We calculate the shear modulus, density, Poisson's ratio and Debye temperature of 11 crystals of four elements with PET-OMAD-S, using UPET, and collect the values in the table below.

| crystal | structure | shear modulus (GPa) | density (g/cm³) | Poisson's ratio | elastic Debye temperature (K) |
|---|---|---|---|---|---|
| Cs2AgBiBr6 | Fm-3m | 9.27 | 5.039 | 0.337 | 138.56 |
| Cs2InTlCl6 | P4/mmm | 8.78 | 4.134 | 0.333 | 153.22 |
| K4CdAsP | R3m | 7.58 | 2.455 | 0.294 | 176.47 |
| YScGaAu | P-43m | 27.65 | 8.136 | 0.351 | 225.73 |
| In4SbAs2P | P-42m | 24.32 | 5.452 | 0.298 | 228.56 |
| Cd2AgCCl | Imma | 26.88 | 7.084 | 0.353 | 249.74 |
| Cd2SiGeP4 | I-4 | 35.65 | 4.336 | 0.298 | 342.74 |
| SrCa2SbN | P4/mmm | 47.84 | 4.236 | 0.165 | 382.63 |
| Ta3VW2N6 | Pmm2 | 196.07 | 14.274 | 0.255 | 566.40 |
| ZrHfTiN3 | P-3m1 | 142.02 | 9.181 | 0.260 | 588.09 |
| Sc3GaIn3N7 | R3m | 111.40 | 6.667 | 0.255 | 598.68 |

The highest density belongs to Ta3VW2N6 (14.274 g/cm³), the lowest to K4CdAsP (2.455 g/cm³). Ranking the crystals by shear modulus and by density gives broadly similar orders, with a higher shear modulus usually meaning a higher density. Counter to this tendency, the density of SrCa2SbN (4.236 g/cm³) is lower than that of In4SbAs2P (5.452 g/cm³), even though the shear modulus of SrCa2SbN is higher (47.84 GPa vs 24.32 GPa).